# Layer spacing and band gap of sheets that contain bismuth

This table holds layer spacing and band gap for 8 sheets that contain bismuth, each obtained from PBEsol+D3(BJ) calculations run in SIESTA 5.4.2.

```
crystal,form,layer spacing (Å),band gap (eV)
LiBiBr2Cl2,2 layers,4.92,2.75
BiSbTe2Se,3 layers,9.63,0.28
Bi2Se3,2 layers,9.30,0.52
BiSbTe3,3 layers,9.90,0.36
Bi3SbTe6,2 layers,9.96,0.55
BiSbSe3,3 layers,9.28,0.25
Bi2Te3,2 layers,9.98,0.61
Bi2S3,"turned 180°, S over Bi",8.97,0.68
```

Of all entries, LiBiBr2Cl2 reaches the largest band gap (2.75 eV), while BiSbSe3 has the smallest (0.25 eV). Layer spacing and band gap look unrelated across these entries. For the remaining entries the mean band gap is 1.14 eV, against 0.36 eV for the 4 that contain antimony.